### Computed density of states near the Fermi level and volume per atom for crystals of space group Pm-3

What follows are the calculated density of states near the Fermi level and volume per atom of 10 crystals of space group Pm-3. The method was PBEsol, and the program was Quantum ESPRESSO.

| crystal | DOS within 0.2 eV of the Fermi level (states/eV per atom) | volume per atom (Å³) |
|---|---|---|
| Nb6GaSn | 1.5 | 17.5 |
| V6FeNi | 0.8 | 12.1 |
| Ta6AgAu | 1.4 | 17.3 |
| Nb6AlGa | 1.4 | 16.9 |
| V6PdPt | 1.4 | 13.4 |
| V6CoNi | 1.1 | 12.1 |
| V6FePt | 0.7 | 12.8 |
| Nb6AlPt | 1.4 | 16.9 |
| Nb6GaPt | 1.5 | 16.8 |
| AgPtMo6 | 0.9 | 15.3 |

The volume per atom and the density of states near the Fermi level mostly move together. A larger volume per atom usually comes with a higher density of states near the Fermi level. Ta6AgAu and Nb6GaPt go against this tendency. Ta6AgAu has the larger volume per atom, 17.3 Å³ against 16.8 Å³. Yet its density of states near the Fermi level is lower, 1.4 states/eV per atom against 1.5 states/eV per atom. Split the table in two. The 4 crystals that contain vanadium average 12.6 Å³ in volume per atom, and the remaining ones average 16.8 Å³.